The data set covers 9 single layers. Their minimum direct gap, electron affinity and ionisation energy are computed values, from PBEsol calculations run in GPAW. The crystal structures had been relaxed beforehand with PBE, not with the method used for these calculations.

```json
[
  {"crystal": "ScSb3Te6", "minimum direct gap (eV)": 1.1, "electron affinity (eV)": 4.3, "ionisation energy (eV)": 5.12},
  {"crystal": "ZnBi2Te4", "minimum direct gap (eV)": 1.0, "electron affinity (eV)": 4.5, "ionisation energy (eV)": 5.12},
  {"crystal": "PbBi2Te4", "minimum direct gap (eV)": 1.2, "electron affinity (eV)": 4.6, "ionisation energy (eV)": 5.48},
  {"crystal": "InGeSbSe4", "minimum direct gap (eV)": 0.6, "electron affinity (eV)": 5.0, "ionisation energy (eV)": 5.44},
  {"crystal": "GaSb3Te4Se2", "minimum direct gap (eV)": 0.6, "electron affinity (eV)": 4.4, "ionisation energy (eV)": 4.95},
  {"crystal": "Bi2As2TeSe3S2", "minimum direct gap (eV)": 0.6, "electron affinity (eV)": 5.2, "ionisation energy (eV)": 5.49},
  {"crystal": "Sb4Te2Se3S", "minimum direct gap (eV)": 0.7, "electron affinity (eV)": 4.8, "ionisation energy (eV)": 5.22},
  {"crystal": "BiSb3Se6", "minimum direct gap (eV)": 0.9, "electron affinity (eV)": 5.1, "ionisation energy (eV)": 5.63},
  {"crystal": "BiPS3", "minimum direct gap (eV)": 0.7, "electron affinity (eV)": 5.2, "ionisation energy (eV)": 5.75}
]
```

Splitting the table, the 6 crystals that contain tellurium average 4.6 eV in electron affinity, and the remainder 5.1 eV. On the whole, electron affinity and ionisation energy rise together: where the electron affinity is larger, the ionisation energy tends to be higher as well. The trend does not hold for InGeSbSe4 and PbBi2Te4. Although InGeSbSe4 has the larger electron affinity of the two (5.0 eV versus 4.6 eV), its ionisation energy of 5.44 eV is lower than that of PbBi2Te4 (5.48 eV).